**Calculated mean nearest-neighbour distance and density across crystals that contain aluminium**

For 10 crystals that contain aluminium, we calculate the mean nearest-neighbour distance and density with PET-OMat-S, running the calculations in UPET, and collect the results in the table below.

```
crystal        structure  mean nearest-neighbour distance (Å)  density (g/cm³)
Nb3Al8              C2/m                               2.7277              4.6
Al7Co               C2/m                               2.6560              3.4
AlIn3As4            Pmm2                               2.5802              5.0
Al2GaIn3As3P3         Cm                               2.4522              4.4
ZnAlInTe2S2           C2                               2.4413              4.4
AlAgSeS               Cc                               2.3836              4.4
HfAl2W3C2           P3m1                               2.3102             11.9
Y2Sc3AlIn2N8        Pmm2                               2.2594              5.7
AlFeAsN             P3m1                               2.0480              4.5
Al2GaBN4              Cm                               1.7461              4.1
```

We find no obvious pattern linking the density to the mean nearest-neighbour distance across the table. The highest density belongs to HfAl2W3C2 (11.9 g/cm³) and the lowest to Al7Co (3.4 g/cm³).